**Ionisation energy, minimum direct gap, surface energy and mean nearest-neighbour distance of films with (001) faces**

The table below lists ionisation energy, minimum direct gap, surface energy and mean nearest-neighbour distance for 9 films with (001) faces, calculated with LDA in Quantum ESPRESSO.

| crystal | crystal structure | film | ionisation energy (eV) | minimum direct gap (eV) | surface energy (J/m²) | mean nearest-neighbour distance (Å) |
|---|---|---|---|---|---|---|
| PbS(001) | rock salt | 5.9 Å | 4.6 | 1.48 | 0.25 | 2.641 |
| SrS(001) | rock salt | 17.7 Å | 4.8 | 2.14 | 0.51 | 2.928 |
| TiO2(001) | P4_2/mnm | 5.8 Å | 7.1 | 2.79 | 1.39 | 1.779 |
| RuP4(001) | P-1 | 18.5 Å | 5.3 | 0.40 | 1.87 | 2.202 |
| WPbO4(001) | I4_1/a | 8.7 Å | 7.0 | 3.02 | 0.46 | 1.906 |
| LiF(001) | rock salt | 5.9 Å | 8.0 | 7.24 | 0.49 | 1.933 |
| LaTaO4(001) | P2_1/c | 11.4 Å | 5.9 | 3.89 | 1.15 | 1.979 |
| NaF(001) | rock salt | 6.8 Å | 7.2 | 5.92 | 0.40 | 2.245 |
| MgO(001) | rock salt | 8.3 Å | 5.5 | 3.73 | 1.15 | 2.075 |

The largest minimum direct gap in the table belongs to LiF(001) (7.24 eV), the smallest to RuP4(001) (0.40 eV). As a rule, ionisation energy and minimum direct gap go up together here: a higher ionisation energy mostly comes with a larger minimum direct gap. Compare TiO2(001) with LaTaO4(001): ionisation energy 7.1 eV against 5.9 eV, so TiO2(001) has the higher ionisation energy. Its minimum direct gap, 2.79 eV, is still smaller than the 3.89 eV of LaTaO4(001). The ionisation energy of TiO2(001) (7.1 eV) is close to that of NaF(001) (7.2 eV). Their minimum direct gap values, 2.79 eV and 5.92 eV, are not.